## On the defect formation energy, gap between filled and empty levels and outward shift of the neighbours of point defects in crystals that contain sulfur

Listed below are the defect formation energy, gap between filled and empty levels and outward shift of the neighbours of 18 point defects in crystals that contain sulfur, each of them calculated at the PBE+D3(BJ) level with VASP.

```
crystal       crystal structure                                                      defect  defect formation energy (eV)  gap between filled and empty levels (eV)  mean outward shift of neighbours (Å)
GeSnSe3S                   P3m1                         Se-on-Sn antisite, cell of 24 atoms                         1.337                                      0.00                                 −0.04
WSeS                      P-3m1                   S vacancy (site 1 of 2), cell of 35 atoms                         3.678                                      0.29                                 −0.03
Ga6In2Se5S3                P3m1                  Se vacancy (site 5 of 5), cell of 47 atoms                         2.810                                      0.49                                 −0.34
Sn4Se3S5                     Pm                  Se vacancy (site 2 of 3), cell of 23 atoms                         1.272                                      0.14                                  0.00
ZrHfS4                     P2/m                         Zr-on-Hf antisite, cell of 24 atoms                         0.103                                      0.69                                  0.02
WMo3Te2Se3S3                 Pm            S-on-Se antisite (site 3 of 3), cell of 24 atoms                        −0.395                                      0.50                                 −0.02
PtSn3S8                    C2/m                   S vacancy (site 3 of 4), cell of 23 atoms                         1.680                                      1.17                                 −0.09
W2Mo2SeS7                    Pm   W-on-Mo antisite (next to 5 S and 1 Se), cell of 24 atoms                         0.225                                      0.79                                  0.00
ZrSnSeS3                   P3m1                         Zr-on-Sn antisite, cell of 24 atoms                        −2.713                                      0.04                                  0.00
In2SeS                      R3m                          S-on-Se antisite, cell of 28 atoms                        −0.247                                      0.55                                 −0.03
Sb2TeSeS                    R3m                          Se-on-S antisite, cell of 35 atoms                         0.197                                      0.36                                  0.06
Ti2Sn2SeS7                 P3m1                  Ti vacancy (next to 6 S), cell of 35 atoms                         5.351                                      0.00                                 −0.19
HfSnSe2S2                    Pm  Se-on-S antisite (next to 1 Hf and 2 Sn), cell of 24 atoms                         0.324                                      0.00                                  0.03
W2Se3S                     P3m1                                 S vacancy, cell of 23 atoms                         3.789                                      0.46                                 −0.05
SbSI                       Pnma                          Sb-on-I antisite, cell of 24 atoms                         2.578                                      0.33                                 −0.09
WMo3S8                    P-6m2            W-on-Mo antisite (site 2 of 2), cell of 48 atoms                         0.162                                      0.78                                  0.00
Mo4Se7S                    P3m1                  Se vacancy (site 6 of 7), cell of 35 atoms                         3.006                                      0.30                                 −0.03
HfPtSe2S2                    Pm                         Pt-on-Hf antisite, cell of 24 atoms                         3.378                                      0.46                                 −0.12
```

- The largest outward shift of the neighbours in the table is found for the Se-on-S antisite in Sb2TeSeS, namely 0.06 Å, and the smallest for the Se vacancy in Ga6In2Se5S3, namely −0.34 Å.
- The defect formation energy and the outward shift of the neighbours tend to run in opposite directions here: a higher defect formation energy usually goes together with a smaller outward shift of the neighbours.
- An exception can be seen in the Se-on-S antisite in HfSnSe2S2 compared with the S-on-Se antisite in WMo3Te2Se3S3, since the Se-on-S antisite in HfSnSe2S2 has a higher defect formation energy (0.324 eV as opposed to −0.395 eV) but a larger outward shift of the neighbours (0.03 Å as opposed to −0.02 Å).

The defect energies are those of neutral defects, with atoms exchanged with the pure elements.